Using VASP with PBEsol, we computed the change in volume per atom, density of states near the Fermi level and distance to the site's neighbours of 9 point defects in crystals that contain tin. The results are listed in the table.

```json
[
  {"crystal": "Ge3Sn", "crystal structure": "R3m", "defect": "16.7% P", "change in volume (%)": -1.460, "DOS within 0.4 eV of the Fermi level (states/eV per atom)": 0.19, "mean distance to neighbours (Å)": 2.445},
  {"crystal": "GeSnSb2", "crystal structure": "R3m", "defect": "12.5% Se", "change in volume (%)": -1.448, "DOS within 0.4 eV of the Fermi level (states/eV per atom)": 0.34, "mean distance to neighbours (Å)": 2.771},
  {"crystal": "SnP", "crystal structure": "rock salt", "defect": "Ni-doped, cell of 32 atoms", "change in volume (%)": -1.251, "DOS within 0.4 eV of the Fermi level (states/eV per atom)": 0.34, "mean distance to neighbours (Å)": 2.612},
  {"crystal": "LiMgPtSn", "crystal structure": "F-43m", "defect": "Ti-doped, cell of 32 atoms", "change in volume (%)": -0.543, "DOS within 0.4 eV of the Fermi level (states/eV per atom)": 0.26, "mean distance to neighbours (Å)": 2.726},
  {"crystal": "GeSn", "crystal structure": "P-3m1", "defect": "6.25% P", "change in volume (%)": -0.032, "DOS within 0.4 eV of the Fermi level (states/eV per atom)": 0.18, "mean distance to neighbours (Å)": 2.584},
  {"crystal": "ReSnTe2S2", "crystal structure": "Imm2", "defect": "8.33% As", "change in volume (%)": 0.619, "DOS within 0.4 eV of the Fermi level (states/eV per atom)": 0.37, "mean distance to neighbours (Å)": 2.597},
  {"crystal": "Si3Ge3SnC", "crystal structure": "Pmm2", "defect": "Bi-doped, cell of 32 atoms", "change in volume (%)": 0.731, "DOS within 0.4 eV of the Fermi level (states/eV per atom)": 0.23, "mean distance to neighbours (Å)": 2.696},
  {"crystal": "InAu5Sn6", "crystal structure": "C2/m", "defect": "8.33% Pb", "change in volume (%)": 0.829, "DOS within 0.4 eV of the Fermi level (states/eV per atom)": 0.40, "mean distance to neighbours (Å)": 2.962},
  {"crystal": "Si4Ge2SnC3", "crystal structure": "P3m1", "defect": "P-doped, cell of 30 atoms", "change in volume (%)": 4.263, "DOS within 0.4 eV of the Fermi level (states/eV per atom)": 0.22, "mean distance to neighbours (Å)": 2.223}
]
```

Of all the crystals in the table, InAu5Sn6 with 8.33% Pb had the highest density of states near the Fermi level (0.40 states/eV per atom), and GeSn with 6.25% P had the lowest density of states near the Fermi level (0.18 states/eV per atom). I found that a higher density of states near the Fermi level usually went together with a larger distance to the site's neighbours. The trend was broken by ReSnTe2S2 with 8.33% As and Ti-doped LiMgPtSn: although the density of states near the Fermi level of ReSnTe2S2 with 8.33% As (0.37 states/eV per atom) was higher than that of Ti-doped LiMgPtSn (0.26 states/eV per atom), its distance to the site's neighbours (2.597 Å) was smaller than that of Ti-doped LiMgPtSn (2.726 Å). The mean density of states near the Fermi level was 0.23 states/eV per atom for the 5 crystals that contain germanium and 0.34 states/eV per atom for the remaining ones.